**Calculated lattice parameter a and minimum optical phonon frequency for crystals of the Cu3Au type**

Calculations with PBEsol in VASP 6.6.1 give the lattice parameter a and minimum optical phonon frequency shown here. The set holds 9 crystals of the Cu3Au type.

| crystal | a (Å) | min. optical phonon at Γ (cm⁻¹) |
|---|---|---|
| ZnCu3 | 3.62 | 167.05 |
| AlPt3 | 3.87 | 103.33 |
| InPt3 | 3.99 | 103.22 |
| Mg3P | 4.21 | 91.45 |
| Mg3Zn | 4.29 | 120.46 |
| LaBi3 | 4.94 | 74.38 |
| EuPb3 | 4.85 | 45.23 |
| Fe3Pt | 3.67 | 142.15 |
| GaPt3 | 3.89 | 94.40 |

Crystals with a higher minimum optical phonon frequency mostly have a smaller lattice parameter a. The trend is not strict. Not every crystal fits. Mg3Zn has a higher minimum optical phonon frequency than GaPt3 (120.46 cm⁻¹ against 94.40 cm⁻¹), but a larger lattice parameter a (4.29 Å against 3.89 Å). Here is a group series: AlPt3 103.33 cm⁻¹, GaPt3 94.40 cm⁻¹, InPt3 103.22 cm⁻¹. The minimum optical phonon frequency is not monotonic along it.